# Point defects in crystals that contain cobalt: calculated substitution energy, change in volume per atom and distance to the site's neighbours

The following table summarises the substitution energy, change in volume per atom and distance to the site's neighbours of 9 point defects in crystals that contain cobalt, each calculated with PET-OMat-S as implemented in UPET 0.3.1.

| crystal | crystal structure | defect | substitution energy (eV) | change in volume (%) | mean distance to neighbours (Å) |
|---|---|---|---|---|---|
| CoNi3Si8 | Cmmm | Fe-doped, cell of 24 atoms | −0.20 | −0.74 | 2.3011 |
| AlCo2Si2 | P-3m1 | Fe-doped, cell of 30 atoms | 0.97 | −0.31 | 2.3914 |
| CoNiSi4 | Pmmn | Ru-doped, cell of 24 atoms | 0.60 | 3.00 | 2.4139 |
| AlFeCo2 | Heusler | Zn-doped, cell of 32 atoms | 1.17 | −0.06 | 2.4800 |
| Co | fcc | Zn-doped, cell of 27 atoms | −0.02 | 0.78 | 2.5391 |
| AlCo2Ni | I4/mmm | Pd-doped, cell of 32 atoms | 0.07 | 1.59 | 2.5854 |
| Co2PdPtSi2 | P-4m2 | Zn-doped, cell of 24 atoms | 0.87 | −0.13 | 2.6353 |
| TaAlCoRu | P4mm | Ni-doped, cell of 32 atoms | 0.86 | −0.62 | 2.8151 |
| Al5CoAg2 | P-3m1 | Ge-doped, cell of 32 atoms | 0.37 | 0.77 | 2.9001 |

For these crystals, the change in volume per atom and the distance to the site's neighbours appear to vary independently of each other.

Defect energies are for neutral defects, with atoms exchanged with the pure elements.